### Computed mean nearest-neighbour distance, minimum optical phonon frequency and maximum zone-centre phonon frequency without LO shift, crystals of space group R3c

Below are the mean nearest-neighbour distance, minimum optical phonon frequency and maximum zone-centre phonon frequency without LO shift for 18 crystals of space group R3c. All values are my own calculations, done with PET-OMAD-S in UPET.

| crystal | mean nearest-neighbour distance (Å) | min. optical phonon at Γ (cm⁻¹) | max. phonon at Γ, no LO shift (cm⁻¹) |
|---|---|---|---|
| Li3SbS3 | 2.4014 | -41.41 | 419 |
| In3SbS3 | 2.6253 | 43.87 | 302 |
| GaBiS3 | 2.4474 | 52.10 | 318 |
| K3SbS3 | 2.7288 | 57.32 | 320 |
| Na3SbS3 | 2.6204 | 62.92 | 326 |
| AlBiO3 | 1.9728 | 79.22 | 713 |
| NiBiO3 | 2.0145 | 95.01 | 544 |
| LiSbS3 | 2.4885 | 97.28 | 337 |
| GaInO3 | 1.9791 | 133.30 | 626 |
| Zr3CN | 2.2648 | 135.90 | 575 |
| ScInO3 | 2.0717 | 137.61 | 615 |
| AlInO3 | 1.9337 | 140.06 | 671 |
| LiTaO3 | 1.9439 | 140.80 | 891 |
| LiNbO3 | 1.9162 | 155.74 | 864 |
| LiOsO3 | 1.9292 | 161.61 | 686 |
| ScGaO3 | 1.9601 | 166.52 | 636 |
| AlGaO3 | 1.8856 | 191.94 | 691 |
| ScAlO3 | 1.9130 | 236.23 | 693 |

On the whole, the minimum optical phonon frequency is lower where the mean nearest-neighbour distance is larger. An exception is Zr3CN: its mean nearest-neighbour distance is larger than that of AlBiO3 (2.2648 Å against 1.9728 Å), yet its minimum optical phonon frequency is higher (135.90 cm⁻¹ against 79.22 cm⁻¹).

Among the entries, 6 crystals contain sulfur. Their mean minimum optical phonon frequency is 45.35 cm⁻¹, while the others average 147.83 cm⁻¹. ScAlO3 has the highest minimum optical phonon frequency in the table, 236.23 cm⁻¹, and Li3SbS3 has the lowest minimum optical phonon frequency, -41.41 cm⁻¹. Down one group, with everything else fixed, the minimum optical phonon frequency goes up at some steps and down at others: Li3SbS3 -41.41 cm⁻¹, Na3SbS3 62.92 cm⁻¹, K3SbS3 57.32 cm⁻¹. A negative entry in the phonon column marks an imaginary frequency. I take that as a sign that this form of the structure is not stable.